This table gathers calculated values of the maximum atomic spin moment and density of states near the Fermi level for 8 point defects in crystals that contain copper. All of them come from PBE calculations run in VASP.

| crystal | crystal structure | defect | max. spin moment of an atom (μB) | DOS within 0.4 eV of the Fermi level (states/eV per atom) |
|---|---|---|---|---|
| Cu4O3 | I4_1/amd | O interstitial, cell of 29 atoms | 0.3 | 0.533 |
| Cr2CuS4 | spinel | Zn-doped, cell of 28 atoms | 2.8 | 0.351 |
| Cr2CuSe4 | spinel | Fe-doped, cell of 28 atoms | 3.0 | 0.408 |
| CoCu | P-3m1 | 16.7% Ag | 1.7 | 0.790 |
| TiCu4W | F-43m | 25% Ta | 0.8 | 1.082 |
| Co2Cu | I4/mmm | Cu-on-Co antisite, cell of 27 atoms | 1.6 | 0.976 |
| Ni2Cu | CdI2 type | Cu vacancy, cell of 26 atoms | 0.6 | 1.272 |
| Al4CuRu | P4/nmm | Mn-doped, cell of 24 atoms | 2.5 | 0.500 |

The highest density of states near the Fermi level in this set belongs to the Cu vacancy in Ni2Cu (1.272 states/eV per atom), and the lowest density of states near the Fermi level belongs to Zn-doped Cr2CuS4 (0.351 states/eV per atom). In general, a larger maximum atomic spin moment goes along with a lower density of states near the Fermi level in these crystals, with some exceptions. One exception is TiCu4W with 25% Ta compared with the O interstitial in Cu4O3. Although the maximum atomic spin moment of TiCu4W with 25% Ta is larger, at 0.8 μB against 0.3 μB, its density of states near the Fermi level of 1.082 states/eV per atom is higher than the 0.533 states/eV per atom of the O interstitial in Cu4O3.